Films with (11-20) faces: band gap, electron affinity and ionisation energy

Listed below are 13 films with (11-20) faces together with their band gap, electron affinity and ionisation energy. These values were obtained from calculations with PBE performed in GPAW 26.7.0. The crystal structures had been relaxed beforehand with LDA.

\begin{tabular}{lrrrrr}
\hline
crystal & crystal structure & film & band gap (eV) & electron affinity (eV) & ionisation energy (eV) \\
\hline
HgZnTe2(11-20) & R3m & 4.4 Å & 1.814 & 3.22 & 5.0 \\
SnPbTe2(11-20) & R-3m & 4.5 Å & 0.790 & 3.63 & 4.4 \\
CdHgSeS(11-20) & P3m1 & 8.4 Å & 1.342 & 4.33 & 5.7 \\
Ga3AsP2(11-20) & P3m1 & 3.9 Å & 1.754 & 3.69 & 5.4 \\
BN(11-20) & wurtzite & 7.7 Å & 3.973 & 2.47 & 6.4 \\
GaInTe2(11-20) & R-3m & 4.2 Å & 0.427 & 4.69 & 5.1 \\
AlGa2Sb3(11-20) & P3m1 & 8.6 Å & 0.624 & 4.00 & 4.6 \\
LiBSe2(11-20) & P3m1 & 3.5 Å & 2.273 & 3.32 & 5.6 \\
LiZnSb(11-20) & P6\_3mc & 4.3 Å & 0.966 & 3.20 & 4.2 \\
In3AsP2(11-20) & P3m1 & 6.3 Å & 0.509 & 4.50 & 5.0 \\
AlGaSbAs(11-20) & R3m & 8.3 Å & 0.805 & 4.08 & 4.9 \\
Ga2SbAs(11-20) & – & 8 Å, As at the surface & 1.234 & 3.80 & 5.0 \\
InCuPI(11-20) & R3m & 6.2 Å & 0.755 & 4.20 & 5.0 \\
\hline
\end{tabular}

Crystals with a larger band gap generally had a smaller electron affinity. This did not hold for CdHgSeS(11-20) and SnPbTe2(11-20). The band gap of CdHgSeS(11-20), 1.342 eV, exceeded that of SnPbTe2(11-20), 0.790 eV, but the electron affinity of CdHgSeS(11-20) was larger, at 4.33 eV against 3.63 eV. The 3 crystals that contain indium had a mean band gap of 0.564 eV, against 1.558 eV for the others.